# Calculated Poisson's ratio, basal-plane product of resistivity and mean free path and Young's modulus of crystals of space group I4/mmm

Below are the Poisson's ratio, basal-plane product of resistivity and mean free path and Young's modulus of 9 crystals of space group I4/mmm, each obtained from a PBEsol calculation in GPAW.

```
crystal	Poisson's ratio	basal-plane product of resistivity and mean free path (×10⁻¹⁶ Ω m²)	Young's modulus (GPa)
TaMo2	0.30	8.3	305.2
NbMo2	0.31	7.6	276.8
InAu2	0.42	8.6	52.8
V2In	0.24	8.7	225.3
TiMo2	0.30	6.0	246.0
V2Al	0.24	7.8	243.1
WMo2	0.30	6.8	356.4
Ba	0.22	23.2	15.6
V2Ga	0.27	7.5	233.8
```

The largest basal-plane product of resistivity and mean free path belongs to Ba, at 23.2 ×10⁻¹⁶ Ω m². The smallest basal-plane product of resistivity and mean free path belongs to TiMo2, at 6.0 ×10⁻¹⁶ Ω m². Where the Young's modulus is higher, the basal-plane product of resistivity and mean free path is usually smaller. One case against the trend: for TaMo2 the Young's modulus is 305.2 GPa and the basal-plane product of resistivity and mean free path is 8.3 ×10⁻¹⁶ Ω m², for V2Ga the Young's modulus is 233.8 GPa and the basal-plane product of resistivity and mean free path is 7.5 ×10⁻¹⁶ Ω m². The higher Young's modulus here comes with the larger basal-plane product of resistivity and mean free path. Along V2Al 7.8 ×10⁻¹⁶ Ω m², V2Ga 7.5 ×10⁻¹⁶ Ω m², V2In 8.7 ×10⁻¹⁶ Ω m², one element moves down its group, and the basal-plane product of resistivity and mean free path goes up at some steps and down at others.